**Crystals of space group C2: minimum direct gaps**

For 11 crystals of space group C2 we calculated minimum direct gaps with HSE06@PBE, using GPAW 26.7.0, and collected the results in the table. Before these calculations, the structures were relaxed with PBE. The column for mean atomic mass is taken from the formula, not from the calculations.

| crystal | mean atomic mass (u) | minimum direct gap (eV) |
|---|---|---|
| Si2GeCO8 | 22.4 | 6.478 |
| NaYC2O6 | 23.2 | 6.809 |
| Mg3Zn5O8 | 33.0 | 3.407 |
| Si3GeSn2N8 | 36.2 | 3.161 |
| NaLiTaNbO6 | 40.0 | 5.947 |
| Ga4P3F3 | 42.9 | 1.464 |
| Au2BiAsO8 | 67.2 | 2.525 |
| BaSrAg4O4 | 72.0 | 2.675 |
| RbNaBi2O4 | 73.8 | 3.181 |
| K6TaNbSe16 | 73.8 | 1.815 |
| CdHgS2 | 94.3 | 1.549 |

There is a tendency for the mean atomic mass to be lower in crystals whose minimum direct gap is larger. The tendency does not hold for RbNaBi2O4 and Ga4P3F3. The minimum direct gap of RbNaBi2O4 is larger, at 3.181 eV against 1.464 eV, but its mean atomic mass is higher: 73.8 u against 42.9 u. A mean minimum direct gap of 4.432 eV holds for the 7 crystals that contain oxygen, compared with 1.997 eV for the others.